**Crystals that contain selenium: band gap and elastic constant C11**

Here we look at 11 crystals that contain selenium. Their band gap and elastic constant C11 were calculated with r2SCAN in GPAW and are given in the table.

| crystal | structure | band gap (eV) | C11 (GPa) |
|---|---|---|---|
| CsKMgSe2 | P-4m2 | 2.1 | 35.2 |
| NbAg3Te3Se | R3m | 1.2 | 35.6 |
| Ag2Se | Pn-3m | 1.7 | 40.6 |
| InTlSe2 | I4/mcm | 1.0 | 43.9 |
| NbAu3Te3Se | R3m | 1.1 | 54.1 |
| Cu2Se | Pn-3m | 1.9 | 59.6 |
| Zn3HgSe4 | P3m1 | 0.7 | 89.8 |
| MgZnSe2 | P-6m2 | 0.5 | 91.2 |
| Ga2GeSe | I-42d | 0.8 | 93.2 |
| Al2AgAsSe2 | I-4m2 | 1.4 | 110.2 |
| ZnAlPSe | R3m | 2.5 | 141.2 |

Of the crystals in the table, ZnAlPSe has the highest elastic constant C11, at 141.2 GPa, and CsKMgSe2 has the lowest elastic constant C11, at 35.2 GPa. Sorting by band gap leaves the elastic constant C11 without a clear pattern. The mean elastic constant C11 is 107.4 GPa for the 3 crystals that contain zinc and 59.1 GPa for those that do not. These calculations say nothing about whether every crystal here can be synthesised. Some of them are known only from calculations.